**Computed volume per atom and formation energy of selected crystals of space group Cmce**

Listed here are 16 crystals of space group Cmce together with their volume per atom and formation energy. The values come from PBE calculations run in VASP 6.6.1. The mean atomic mass comes from the formula of each crystal rather than from the calculations.

| crystal | mean atomic mass (u) | volume per atom (Å³) | formation energy (eV/atom) |
|---|---|---|---|
| Ba3MnSb3 | 118.9 | 39.0 | -0.80 |
| Sr3NiBi3 | 135.5 | 35.0 | -0.61 |
| K2GaFeAs2 | 58.9 | 30.4 | -0.25 |
| Ba3MnP3 | 80.0 | 30.3 | -0.90 |
| Ba2SrNiP3 | 73.4 | 28.1 | -0.85 |
| K2Fe2Co | 49.8 | 24.5 | 0.81 |
| Nb2NiSn2 | 96.4 | 19.6 | -0.07 |
| Nd2Mn4Al3 | 65.5 | 18.5 | -0.03 |
| CoSiSn2 | 81.1 | 18.5 | -0.04 |
| Cr2AlSn2 | 73.7 | 17.5 | 0.12 |
| Mn2AlSn2 | 74.9 | 17.2 | -0.04 |
| BaSiN2 | 48.4 | 15.7 | -1.13 |
| Sc2Co2Ni | 53.3 | 15.1 | -0.32 |
| MnRuSi2Ge2 | 59.6 | 14.8 | -0.18 |
| Mn2Cr2NiGe4 | 62.6 | 14.3 | 0.12 |
| La2CuO4 | 57.9 | 14.0 | -2.60 |

There is no clear connection between the formation energy and the volume per atom of these crystals. Among these crystals, K2Fe2Co has the highest formation energy (0.81 eV/atom) and La2CuO4 the lowest (-2.60 eV/atom). Taking only the 3 crystals that contain cobalt, the formation energy averages 0.15 eV/atom. The remaining crystals average -0.56 eV/atom.